Computed mean nearest-neighbour distance, effective electron mass and Young's modulus for crystals that contain fluorine

This table collects AM05 results for the mean nearest-neighbour distance, effective electron mass and Young's modulus of 6 crystals that contain fluorine. I performed the calculations with SIESTA 5.4.2. The mean atomic mass in the table is not a result of the calculations but follows directly from each formula.

| crystal | mean nearest-neighbour distance (Å) | mean atomic mass (u) | electron mass (mₑ) | Young's modulus (GPa) |
|---|---|---|---|---|
| CsPbIF2 (P4/mmm) | 2.86 | 101 | 0.2 | 31 |
| Rb3NaF4 (Pm-3m) | 2.74 | 44 | 0.5 | 38 |
| BaClF (P4/nmm) | 2.84 | 64 | 0.6 | 54 |
| RbNa3F4 (Pm-3m) | 2.54 | 29 | 0.5 | 57 |
| RbKCd2F6 (Fm-3m) | 2.40 | 46 | 0.4 | 61 |
| CaClF (P4/nmm) | 2.55 | 32 | 0.8 | 72 |

In general, the Young's modulus is lower where the mean nearest-neighbour distance is larger, although the trend is not strict. An exception is found for BaClF and Rb3NaF4: the mean nearest-neighbour distance of BaClF is larger (2.84 Å against 2.74 Å), yet its Young's modulus is higher (54 GPa against 38 GPa). In terms of Young's modulus, CaClF (72 GPa) and CsPbIF2 (31 GPa) mark the two ends of the set.